# Maximum shift of a host atom and defect formation energy in a set of carbon interstitials

The table lists 14 carbon interstitials with their maximum shift of a host atom and defect formation energy. All values were calculated with PBE in GPAW 26.7.0.

```
crystal,crystal structure,defect,max. shift of a host atom (Å),defect formation energy (eV)
W2MoSi6,Fmmm,"C interstitial, cell of 28 atoms",0.238,4.4
Si7SnC8,Pm,"C interstitial, cell of 33 atoms",0.607,5.1
MoSiC2,P6_3mc,"C interstitial, cell of 33 atoms",0.153,2.0
Li,bcc,"C interstitial, cell of 55 atoms",0.788,1.6
Si4Ge3C,P-43m,"C interstitial, cell of 33 atoms",0.697,2.0
SiAs2,Pa-3,"C interstitial, cell of 25 atoms",0.750,2.4
Si2GeC,P-4m2,"C interstitial, cell of 33 atoms",0.679,0.7
HfTaNbC3,P3m1,"C interstitial, cell of 25 atoms",0.333,4.7
Si5SnC6,Cm,"C interstitial, cell of 25 atoms",0.522,5.4
Ge,R-3,"C interstitial, cell of 33 atoms",0.853,2.6
Ge7C,P-43m,"C interstitial, cell of 33 atoms",0.661,2.2
TiVC2,R-3m,"C interstitial, cell of 29 atoms",1.623,3.0
Pd,fcc,"C interstitial, cell of 28 atoms",0.047,0.5
Si4GeC5,I-4m2,"C interstitial, cell of 51 atoms",0.653,6.2
```

The defect formation energy ranges from 0.5 eV for the C interstitial in Pd to 6.2 eV for the C interstitial in Si4GeC5. Sorting by defect formation energy does not sort by maximum shift of a host atom. In this set they seem unrelated.

We treat neutral defects only. Their energies refer to exchange of atoms with the pure elements.